Table of shear modulus, minimum optical phonon frequency and formation energy for crystals of space group Pmn2_1

This table covers 11 crystals of space group Pmn2_1. For each of them it gives the shear modulus, minimum optical phonon frequency and formation energy. The values come from PET-OMat-S calculations run in UPET.

| crystal | shear modulus (GPa) | min. optical phonon at Γ (cm⁻¹) | formation energy (eV/atom) |
|---|---|---|---|
| CrFeBP | 79 | 156 | -0.21 |
| Mn2Ir2SiSn | 37 | 57 | -0.24 |
| GaNi2As | 50 | 96 | -0.32 |
| TiTaSiGe | 52 | 76 | -0.33 |
| TaNiSi2 | 52 | 91 | -0.33 |
| SrHfRu2Ge2 | 41 | 55 | -0.37 |
| ZnCu2PbS4 | 23 | 41 | -0.37 |
| InPd2Sb | 24 | 61 | -0.46 |
| PdRuSiGe | 80 | 93 | -0.46 |
| In2SeS | 13 | 35 | -0.50 |
| ZrNiSiGe | 33 | 72 | -0.50 |

Crystals with a higher shear modulus mostly have a higher minimum optical phonon frequency as well. SrHfRu2Ge2 does not fit this pattern when set beside InPd2Sb. Its shear modulus is higher, 41 GPa against 24 GPa. Its minimum optical phonon frequency is lower, 55 cm⁻¹ against 61 cm⁻¹.

The highest shear modulus in the table belongs to PdRuSiGe, with 80 GPa. The lowest belongs to In2SeS, with 13 GPa. CrFeBP and PdRuSiGe are close in shear modulus, with 79 GPa and 80 GPa. They are far apart in minimum optical phonon frequency, with 156 cm⁻¹ and 93 cm⁻¹. The results do not establish that all of these crystals can be made. Several may exist only on paper.